Listed are 10 sulfur vacancies with their defect formation energy and maximum gap near the Fermi level, each calculated with rVV10 in VASP.

| crystal | crystal structure | defect | defect formation energy (eV) | max. gap near the Fermi level (eV) |
|---|---|---|---|---|
| MnSbS3 | R-3 | S vacancy, cell of 29 atoms | 1.0 | 0.21 |
| WMoS4 | P-3m1 | S vacancy (site 3 of 4), cell of 35 atoms | 3.0 | 0.23 |
| NiPS3 | C2/m | S vacancy (site 2 of 2), cell of 29 atoms | 1.2 | 0.28 |
| MoTeS | Cm | S vacancy (site 2 of 3), cell of 26 atoms | 3.0 | 0.36 |
| Ge4TeSeS2 | Pm | S vacancy (site 1 of 2), cell of 31 atoms | 2.4 | 0.38 |
| W2MoS6 | Cm | S vacancy (site 5 of 6), cell of 35 atoms | 3.1 | 0.49 |
| WMoSe2S2 | P3m1 | S vacancy (next to 3 W), −1.5% biaxial strain in the (0001) plane, cell of 23 atoms | 2.9 | 0.67 |
| ZrHf3S8 | P-3m1 | S vacancy (site 3 of 4), cell of 35 atoms | 4.1 | 0.85 |
| GeS2 | Ibam | S vacancy, −2.4% biaxial strain in the (001) plane, cell of 35 atoms | 1.2 | 0.99 |
| P2S7 | P-1 | S vacancy (site 1 of 7), cell of 35 atoms | 1.2 | 1.30 |

The defect formation energy does not follow the maximum gap near the Fermi level in any clear way here. The 4 crystals that contain molybdenum have a mean defect formation energy of 3.0 eV, the others one of 1.8 eV. In the table, the highest defect formation energy belongs to the S vacancy in ZrHf3S8 (4.1 eV) and the lowest defect formation energy to the S vacancy in MnSbS3 (1.0 eV). Each defect is neutral, and its energy refers to exchange of atoms with the pure elements.